Crystals of space group Pnnm, calculated band gap, lattice parameter b, density and lattice parameter a

For 9 crystals of space group Pnnm, the band gap, lattice parameter b, density and lattice parameter a were calculated at the r2SCAN+rVV10 level in VASP. The results are tabulated below.

```
crystal  band gap (eV)  b (Å)  density (g/cm³)   a (Å)
Mg2C3            1.931  6.375             2.27  5.2557
FeS2             1.300  5.388             4.97  4.4185
RuP2             0.634  5.890             6.23  5.1059
NiAs2            0.000  5.759             7.16  4.7426
FeSe2            0.750  5.744             7.26  4.7702
RuSe2            0.806  5.974             7.84  4.8885
FeTe2            0.381  6.224             8.22  5.2264
RuAs2            0.575  6.192             8.29  5.4278
RuSb2            0.148  6.698             8.94  5.9671
```

The upper end of the lattice parameter a range was 5.9671 Å, for RuSb2. The lower end was 4.4185 Å, for FeS2. Crystals with a larger lattice parameter a generally had a larger lattice parameter b as well. The trend did not hold for RuP2 compared with RuSe2. Although RuP2 had the larger lattice parameter a (5.1059 Å versus 4.8885 Å), its lattice parameter b (5.890 Å) was smaller than that of RuSe2 (5.974 Å).